**Progress table: formation energy and density of crystals of four elements**

I have now computed formation energy and density for 14 crystals of four elements with PET-OMat-S, running UPET 0.3.1, and the results are collected in the following table.

| crystal | structure | formation energy (eV/atom) | density (g/cm³) |
|---|---|---|---|
| ZrHf2Ti2N5 | I4/mmm | -1.774 | 9.203 |
| La2AlFeSe6 | Fm-3m | -0.964 | 5.989 |
| Sc2AlGa3N6 | P3m1 | -0.839 | 5.594 |
| GdNi2B2C | I4/mmm | -0.523 | 7.753 |
| Mn3Ni3AsP2 | P-6 | -0.476 | 7.410 |
| Na3AlGeSe | Ima2 | -0.474 | 2.668 |
| ZnCdHgTe3 | Cm | -0.358 | 6.177 |
| CoNi2Ru2Si10 | R3m | -0.354 | 5.213 |
| BaTaAl4Au4 | P4mm | -0.271 | 9.957 |
| MnAlCoCu | P4mm | -0.200 | 6.870 |
| SrHfBi4Sb2 | P-4m2 | -0.147 | 9.375 |
| GaInBiAs | Pmm2 | -0.069 | 6.158 |
| Mn2Cu2SbAs | P4mm | -0.044 | 7.997 |
| CaTiBePb2 | P4/nmm | 0.021 | 7.147 |

Of the crystals in the table, CaTiBePb2 has the highest formation energy (0.021 eV/atom) and ZrHf2Ti2N5 the lowest formation energy (-1.774 eV/atom). I see no clear relation between formation energy and density in this table. Mn3Ni3AsP2 and Na3AlGeSe have nearly the same formation energy (-0.476 eV/atom and -0.474 eV/atom), yet their density differs clearly, at 7.410 g/cm³ against 2.668 g/cm³.